## Results for crystals of space group C2/m that contain fluorine: maximum atomic spin moment, maximum zone-centre phonon frequency without LO shift, lattice parameter b and minimum optical phonon frequency

Below are 6 crystals of space group C2/m that contain fluorine with their maximum atomic spin moment, maximum zone-centre phonon frequency without LO shift, lattice parameter b and minimum optical phonon frequency, each calculated with PBE using the unnamed code.

| crystal | max. spin moment of an atom (μB) | max. phonon at Γ, no LO shift (cm⁻¹) | b (Å) | min. optical phonon at Γ (cm⁻¹) |
|---|---|---|---|---|
| MnGa2FeF10 | 4.07 | 580.39 | 3.79 | 37.1 |
| Na2CrFeF6 | 3.28 | 464.43 | 3.21 | -262.1 |
| K2MgFeF6 | 3.39 | 430.06 | 3.22 | 86.5 |
| K2MgMnF6 | 4.19 | 424.48 | 3.23 | 81.1 |
| Na2MnFeF6 | 4.20 | 416.90 | 3.18 | 60.1 |
| Na2FeCoF6 | 3.48 | 399.45 | 3.09 | 75.5 |

Of all the crystals listed, MnGa2FeF10 has the largest lattice parameter b (3.79 Å) and Na2FeCoF6 the smallest (3.09 Å). The lattice parameter b and the maximum zone-centre phonon frequency without LO shift tend to move in the same direction here, so crystals with a larger lattice parameter b generally have a higher maximum zone-centre phonon frequency without LO shift. Compare K2MgMnF6 and Na2CrFeF6. The lattice parameter b is larger for K2MgMnF6 (3.23 Å against 3.21 Å), but the maximum zone-centre phonon frequency without LO shift of K2MgMnF6 is lower (424.48 cm⁻¹ against 464.43 cm⁻¹), contrary to the trend. Taking only the 3 crystals that contain sodium, the mean lattice parameter b is 3.16 Å. The remaining crystals average 3.41 Å. If you see a negative phonon frequency in this table, read it as an imaginary frequency. It means the structure would not stay in this form.